**Calculated static permittivity and mean nearest-neighbour distance of crystals of space group R3m**

The unnamed code was used with r2SCAN to calculate the static permittivity and mean nearest-neighbour distance of the 9 crystals of space group R3m tabulated below. Please note that the mean atomic mass is fixed by the formula alone and is not one of the calculated quantities.

```
crystal,mean atomic mass (u),static relative permittivity,mean nearest-neighbour distance (Å)
VGa3O7,34,9.9,1.7945
K2BrClO6,29,5.9,1.8394
ScSbO3,43,11.6,2.0093
NaNbO3,33,57.1,2.0114
RbIO3,52,7.5,2.0718
Be4CdSe2S3,40,8.1,2.1637
ZnBeSe2,58,8.6,2.2895
YSc2InN4,44,45.7,2.2997
AlGa3InP5,51,11.3,2.3757
```

Of the crystals listed, K2BrClO6 has the lowest static permittivity (5.9) and NaNbO3 the highest (57.1). Sorting by mean nearest-neighbour distance does not bring the values of static permittivity into any recognisable order. Although their mean nearest-neighbour distance is almost identical, 2.2895 Å for ZnBeSe2 and 2.2997 Å for YSc2InN4, the two differ markedly in static permittivity: 8.6 against 45.7.